# A table of crystals that contain aluminium with Debye temperature, Young's modulus, longitudinal speed of sound and formation energy

This table lists 8 crystals that contain aluminium. For each one it gives the Debye temperature, Young's modulus, longitudinal speed of sound and formation energy. All values were calculated with PET-OMat-S in UPET.

| crystal | structure | elastic Debye temperature (K) | Young's modulus (GPa) | longitudinal speed of sound (km/s) | formation energy (eV/atom) |
|---|---|---|---|---|---|
| ScAl4Ga3N8 | R-3m | 831.95 | 362.9 | 8.84 | -0.854 |
| Al2PN | R-3m | 578.19 | 143.7 | 7.99 | -0.484 |
| Al4NiRu3 | Im-3m | 528.38 | 265.9 | 6.66 | -0.686 |
| TiAlCoPt | Pmmm | 362.54 | 177.6 | 5.18 | -0.696 |
| Al6Ni2CuPt3 | Cmmm | 308.09 | 124.1 | 4.87 | -0.728 |
| AlGa2AuP4 | Pm | 287.60 | 72.7 | 4.85 | -0.255 |
| AlPt3 | Cu3Au type | 291.39 | 209.6 | 4.36 | -0.696 |
| AlInSbAs | P3m1 | 250.60 | 66.0 | 4.20 | -0.212 |

For the formation energy, the two ends are AlInSbAs at -0.212 eV/atom and ScAl4Ga3N8 at -0.854 eV/atom. The formation energy and the Young's modulus mostly pull in opposite directions. The crystals with the higher formation energy tend to have the lower Young's modulus.

The trend isn't perfect. Compare Al4NiRu3 with Al6Ni2CuPt3. Formation energy: -0.686 eV/atom and -0.728 eV/atom. Young's modulus: 265.9 GPa and 124.1 GPa. So Al4NiRu3 has the higher formation energy, but its Young's modulus is higher. Average the formation energy over the 3 crystals that contain platinum. You get -0.707 eV/atom. Over the rest, -0.498 eV/atom.